Computed density of states near the Fermi level, mean nearest-neighbour distance and work function across films that contain aluminium

Here we collect 7 films that contain aluminium and their density of states near the Fermi level, mean nearest-neighbour distance and work function. Every value was calculated with vdW-DF-C09, using SIESTA.

| crystal | crystal structure | film | DOS within 0.2 eV of the Fermi level (states/eV per atom) | mean nearest-neighbour distance (Å) | work function (eV) |
|---|---|---|---|---|---|
| LaAlGa(100) | – | 13 Å, Al at the surface | 0.941 | 2.84 | 3.0 |
| La3Al2Ga3In(100) | – | 13 Å, In at the surface | 0.941 | 2.86 | 3.1 |
| La3ZnAl2Ga3(100) | – | 13 Å, Zn at the surface | 0.911 | 2.83 | 2.8 |
| La3Al2Ga3Sn(100) | – | 13 Å, Sn at the surface | 0.906 | 2.86 | 3.1 |
| TiNbAl2Ag4(110) | – | 8 Å, Nb at the surface | 0.804 | 2.72 | 4.3 |
| TiTaAl2Ag4(110) | – | 8 Å, Ta at the surface | 0.660 | 2.69 | 4.4 |
| LaAl2Ge2(11-20) | P-3m1 | 6.5 Å | 0.325 | 2.66 | 3.6 |

On the whole, the mean nearest-neighbour distance and the density of states near the Fermi level go up together: a larger mean nearest-neighbour distance tends to come with a higher density of states near the Fermi level. The trend breaks for La3Al2Ga3Sn(100) and LaAlGa(100). La3Al2Ga3Sn(100) has a mean nearest-neighbour distance of 2.86 Å and LaAlGa(100) one of 2.84 Å, yet the density of states near the Fermi level is 0.906 states/eV per atom for La3Al2Ga3Sn(100) and 0.941 states/eV per atom for LaAlGa(100), so lower for La3Al2Ga3Sn(100). The mean density of states near the Fermi level is 0.925 states/eV per atom for the 4 crystals that contain gallium and 0.596 states/eV per atom for all other crystals in the table.